# Calculated distance to the site's neighbours and change in volume per atom of phosphorus-doped crystals

For 12 phosphorus-doped crystals, the distance to the site's neighbours and change in volume per atom were calculated with PBEsol, using VASP 6.6.1, and the results are collected in the following table.

| crystal | crystal structure | defect | mean distance to neighbours (Å) | change in volume (%) |
|---|---|---|---|---|
| InSb | zinc blende | P-doped, cell of 32 atoms | 2.5974 | −1.91 |
| Ca3CdO4 | Cmmm | P-doped, cell of 32 atoms | 2.5943 | 4.69 |
| Li2Mg3As2Se | P4/mmm | P-doped, cell of 32 atoms | 2.5528 | 0.03 |
| Si3Sn | R3m | P-doped, +3% biaxial strain in the (0001) plane, cell of 28 atoms | 2.5307 | −0.69 |
| Si5Ge3 | P3m1 | P-doped, cell of 32 atoms | 2.3669 | −0.78 |
| Si2GeC | P6_3mc | P-doped, cell of 32 atoms | 2.3469 | 4.57 |
| SiGe | P3m1 | P-doped, cell of 24 atoms | 2.3445 | −1.38 |
| MgCo2S4 | spinel | P-doped, cell of 28 atoms | 2.2869 | 0.28 |
| ScAl5N6 | C2/m | P-doped, cell of 36 atoms | 2.2660 | 5.15 |
| VTl3Se4 | I-43m | P-doped, cell of 32 atoms | 2.2504 | −1.47 |
| Si4SnC5 | P3m1 | P-doped, cell of 40 atoms | 2.1908 | 2.75 |
| SiC | zinc blende | P-doped, cell of 54 atoms | 2.1457 | 2.04 |

- Within this set of crystals, the change in volume per atom does not appear to depend on the distance to the site's neighbours in any systematic way.
- The 3 crystals that contain carbon have a mean distance to the site's neighbours of 2.2278 Å, compared with 2.4211 Å for the remainder.
- A similar distance to the site's neighbours does not guarantee a similar change in volume per atom: P-doped ScAl5N6 and P-doped VTl3Se4, at 2.2660 Å and 2.2504 Å, have a change in volume per atom of 5.15 % and −1.47 % respectively.